**Calculated transverse speed of sound and volume per atom of crystals that contain chlorine**

Below are the transverse speed of sound and volume per atom of 17 crystals that contain chlorine. All values come from calculations with PET-OMAD-S in UPET 0.3.1.

```json
[
  {"crystal": "CsPbBr2Cl (P4/mmm)", "transverse speed of sound (km/s)": 1.296, "volume per atom (Å³)": 38.8},
  {"crystal": "CuRh2N2Cl2 (R3m)", "transverse speed of sound (km/s)": 2.334, "volume per atom (Å³)": 13.7},
  {"crystal": "Rb4Br3Cl (Pm-3m)", "transverse speed of sound (km/s)": 1.496, "volume per atom (Å³)": 38.9},
  {"crystal": "K2NiCl4 (P4/mmm)", "transverse speed of sound (km/s)": 1.778, "volume per atom (Å³)": 27.8},
  {"crystal": "Rb2TiBr2Cl4 (Imm2)", "transverse speed of sound (km/s)": 1.450, "volume per atom (Å³)": 28.6},
  {"crystal": "Rb2PtCl4 (P4/mmm)", "transverse speed of sound (km/s)": 1.399, "volume per atom (Å³)": 31.6},
  {"crystal": "Li4HCl3 (Pm-3m)", "transverse speed of sound (km/s)": 3.584, "volume per atom (Å³)": 15.0},
  {"crystal": "CaCl2 (fluorite)", "transverse speed of sound (km/s)": 2.408, "volume per atom (Å³)": 24.2},
  {"crystal": "Cu4I3Cl (P-43m)", "transverse speed of sound (km/s)": 1.681, "volume per atom (Å³)": 24.3},
  {"crystal": "Ba5Br8Cl2 (P4/n)", "transverse speed of sound (km/s)": 1.510, "volume per atom (Å³)": 34.1},
  {"crystal": "Ba4ICl7 (Pm)", "transverse speed of sound (km/s)": 1.661, "volume per atom (Å³)": 29.7},
  {"crystal": "CsSnI2Cl (P4/mmm)", "transverse speed of sound (km/s)": 1.399, "volume per atom (Å³)": 41.4},
  {"crystal": "Cs2Cu2Br3Cl3 (Fmm2)", "transverse speed of sound (km/s)": 1.428, "volume per atom (Å³)": 27.6},
  {"crystal": "Na2BrCl (P4/mmm)", "transverse speed of sound (km/s)": 2.214, "volume per atom (Å³)": 24.2},
  {"crystal": "Cs2Ag2Br3Cl3 (Fmm2)", "transverse speed of sound (km/s)": 1.433, "volume per atom (Å³)": 29.1},
  {"crystal": "K5PS4Cl2 (Amm2)", "transverse speed of sound (km/s)": 2.042, "volume per atom (Å³)": 30.0},
  {"crystal": "KAg3Cl4 (Pm-3m)", "transverse speed of sound (km/s)": 1.493, "volume per atom (Å³)": 22.2}
]
```

Crystals with a larger volume per atom mostly have a lower transverse speed of sound. The tendency does not hold for K5PS4Cl2 and KAg3Cl4. Of the two, K5PS4Cl2 has the larger volume per atom (30.0 Å³ against 22.2 Å³), while its transverse speed of sound is higher: 2.042 km/s against 1.493 km/s. A further case runs counter to this pattern. Of the two, Ba5Br8Cl2 has the larger volume per atom (34.1 Å³, against 27.6 Å³ for Cs2Cu2Br3Cl3), and still its transverse speed of sound is higher, with 1.510 km/s compared with 1.428 km/s. Of the entries, 4 contain caesium, and their mean transverse speed of sound is 1.389 km/s, compared with 1.927 km/s for the remaining crystals. At 3.584 km/s, the transverse speed of sound of Li4HCl3 is the highest in the set. That of CsPbBr2Cl, 1.296 km/s, is the lowest.